## Birefringence and minimum direct gap of crystals of space group I4/mmm from calculation

We calculated the birefringence and minimum direct gap of 15 crystals of space group I4/mmm with PBEsol in VASP, and the table collects the results.

| crystal | birefringence, extraordinary less ordinary index | minimum direct gap (eV) |
|---|---|---|
| CaC2 | 0.28 | 2.167 |
| BaC2 | 0.14 | 2.120 |
| SrO2 | 0.07 | 2.760 |
| Ca2HfO4 | 0.05 | 3.759 |
| Sr2HfO4 | 0.03 | 3.726 |
| Ba2HfO4 | 0.03 | 3.536 |
| Li6SeS2 | 0.00 | 3.292 |
| Na6SeS2 | 0.00 | 2.212 |
| Mg3Zn2O5 | −0.02 | 3.101 |
| Ba2SiO4 | −0.04 | 3.212 |
| K2PdH4 | −0.06 | 2.623 |
| La2TeO2 | −0.24 | 2.123 |
| Y2SeO2 | −0.30 | 2.462 |
| Y2TeO2 | −0.41 | 2.223 |
| Hf2N2O | −0.44 | 2.154 |

In this table, the minimum direct gap and the birefringence show no clear relation. Of the crystals listed, 4 contain hafnium. Their mean minimum direct gap is 3.294 eV, compared with 2.572 eV for the others. With minimum direct gaps of 2.120 eV and 2.123 eV, BaC2 and La2TeO2 are almost equal in this respect. Their birefringences, 0.14 and -0.24, are not. Ca2HfO4 has the largest minimum direct gap in the table, 3.759 eV, and BaC2 the smallest, 2.120 eV.